VASP calculations at the PBE level were carried out for 10 nitrogen-doped crystals that contain oxygen, and the resulting gap between filled and empty levels and maximum atomic spin moment are tabulated below.

<table>
<tr><th>crystal</th><th>crystal structure</th><th>defect</th><th>gap between filled and empty levels (eV)</th><th>max. spin moment of an atom (μB)</th></tr>
<tr><td>Mg4Zn3O7</td><td>C2/m</td><td>N-doped, cell of 42 atoms</td><td>0.072</td><td>0.27</td></tr>
<tr><td>HfO2</td><td>P2_1/c</td><td>N-doped, cell of 24 atoms</td><td>0.612</td><td>0.49</td></tr>
<tr><td>AlInCdO4</td><td>Imma</td><td>N-doped, cell of 28 atoms</td><td>0.000</td><td>0.41</td></tr>
<tr><td>BaBe3O4</td><td>P-62c</td><td>N-doped, cell of 64 atoms</td><td>0.000</td><td>0.52</td></tr>
<tr><td>LaYGeO5</td><td>Pc</td><td>N-doped, cell of 32 atoms</td><td>1.108</td><td>0.53</td></tr>
<tr><td>SiO2</td><td>I-42d</td><td>N-doped, cell of 24 atoms</td><td>0.825</td><td>0.55</td></tr>
<tr><td>SnSO</td><td>P2_13</td><td>N-doped, cell of 48 atoms</td><td>0.000</td><td>0.46</td></tr>
<tr><td>YAuO2</td><td>P6_3/mmc</td><td>N-doped, −1.5% biaxial strain in the (0001) plane, cell of 32 atoms</td><td>0.000</td><td>0.34</td></tr>
<tr><td>Cd2As2O7</td><td>C2/m</td><td>N-doped, cell of 33 atoms</td><td>0.465</td><td>0.49</td></tr>
<tr><td>SnSiO4</td><td>P2_1</td><td>N-doped, cell of 24 atoms</td><td>0.926</td><td>0.55</td></tr>
</table>

Where the gap between filled and empty levels is larger, the maximum atomic spin moment is, as a rule, larger too. This tendency is not followed by N-doped Mg4Zn3O7 and N-doped BaBe3O4. Although N-doped Mg4Zn3O7 has the larger gap between filled and empty levels (0.072 eV against 0.000 eV), its maximum atomic spin moment is smaller (0.27 μB against 0.52 μB).